**Results for films that contain arsenic: mean nearest-neighbour distance and band gap**

The table below lists the mean nearest-neighbour distance and band gap of 19 films that contain arsenic, calculated with r2SCAN in VASP.

| crystal | crystal structure | film | mean nearest-neighbour distance (Å) | band gap (eV) |
|---|---|---|---|---|
| B3AsP2(11-20) | P3m1 | 4.9 Å | 1.942 | 0.0 |
| Al3As2N(110) | – | 12 Å, N at the surface | 2.192 | 0.3 |
| Al2BAsP2(100) | I-4m2 | 5.5 Å | 2.197 | 0.0 |
| Cu2AsCl(11-20) | P3m1 | 5.0 Å | 2.307 | 0.2 |
| ZnAsS(010) | Pnma | 5.5 Å | 2.334 | 0.0 |
| Al5AsP4(100) | Imm2 | 7.8 Å | 2.337 | 1.7 |
| AlGa2As2P(010) | Imm2 | 4.0 Å | 2.342 | 2.0 |
| Al3AsP2(010) | Imm2 | 5.9 Å | 2.352 | 0.5 |
| Ga2AsP(11-20) | R3m | 7.8 Å | 2.358 | 1.4 |
| MoAsP(010) | Cmc2_1 | 17.2 Å | 2.365 | 0.0 |
| Al3As2P(010) | Imm2 | 17.9 Å | 2.393 | 1.3 |
| Ga5Sb2As2P(11-20) | R3m | 6.2 Å | 2.474 | 0.5 |
| TaNb3As2P2(010) | Cm | 8.4 Å | 2.485 | 0.0 |
| TaNbAsP(010) | Imm2 | 6.8 Å | 2.505 | 0.0 |
| Al2InSbAs2(100) | Imm2 | 8.4 Å | 2.507 | 1.2 |
| TaAs(110) | I4_1md | 4.9 Å | 2.585 | 0.0 |
| In5Sb2As3(100) | I-4m2 | 4.4 Å | 2.656 | 1.2 |
| GaIn2Sb2As(010) | Imm2 | 11.4 Å | 2.778 | 0.0 |
| KSn2AsBr2(11-20) | P-6m2 | 6.3 Å | 2.933 | 0.3 |

The largest mean nearest-neighbour distance in the table belongs to KSn2AsBr2(11-20) (2.933 Å), and the smallest to B3AsP2(11-20) (1.942 Å). I see no clear relation between the mean nearest-neighbour distance and the band gap in this table. ZnAsS(010) and AlGa2As2P(010) are practically equal in mean nearest-neighbour distance (2.334 Å, 2.342 Å) yet differ clearly in band gap (0.0 eV, 2.0 eV).